## Computed maximum zone-centre phonon frequency without LO shift, elastic constant C13, shear modulus and elastic constant C33 in a set of crystals that contain platinum

The table below lists maximum zone-centre phonon frequency without LO shift, elastic constant C13, shear modulus and elastic constant C33 for 14 crystals that contain platinum, calculated with PET-OMat-S in UPET.

| crystal | max. phonon at Γ, no LO shift (cm⁻¹) | C13 (GPa) | shear modulus (GPa) | C33 (GPa) |
|---|---|---|---|---|
| MnPtTe2 (P-3m1) | 159.30 | 63.95 | 14.23 | 102 |
| ZnIn3Pt2 (R3m) | 155.09 | 75.67 | 15.00 | 112 |
| LuIn2Pt (P4/mmm) | 155.13 | 58.59 | 29.49 | 120 |
| ThPtPb (P-62m) | 128.73 | 84.14 | 35.95 | 151 |
| Pt2Ir2SiGe (P3m1) | 350.53 | 161.43 | 59.69 | 177 |
| Al3Ni3CuPt (P4mm) | 343.58 | 154.30 | 58.87 | 187 |
| Al3NiPtIr (P4mm) | 377.51 | 165.52 | 68.39 | 215 |
| FeNi3Pt4 (P4mm) | 236.17 | 118.35 | 83.72 | 231 |
| CoCu6Pt (P-6m2) | 238.45 | 100.02 | 49.30 | 254 |
| Co2Ni5Pt (P4/mmm) | 263.51 | 147.00 | 94.61 | 257 |
| Fe2Co2Pt3 (I4mm) | 253.67 | 166.36 | 75.16 | 258 |
| Ni9PtRu2 (P4/mmm) | 255.72 | 167.77 | 87.46 | 274 |
| Nb2Al3Pt (P6_3/mmc) | 516.34 | 94.84 | 98.14 | 306 |
| Pt3Ru3W2 (P-6m2) | 229.65 | 186.91 | 137.57 | 556 |

The data show that a higher shear modulus is usually found alongside a higher elastic constant C33. CoCu6Pt and Pt2Ir2SiGe do not follow the tendency. The elastic constant C33 is 254 GPa for CoCu6Pt and 177 GPa for Pt2Ir2SiGe, so higher for CoCu6Pt, while the shear modulus of CoCu6Pt (49.30 GPa) is lower than that of Pt2Ir2SiGe (59.69 GPa). The highest shear modulus in the table is that of Pt3Ru3W2, at 137.57 GPa, and the lowest is that of MnPtTe2, at 14.23 GPa.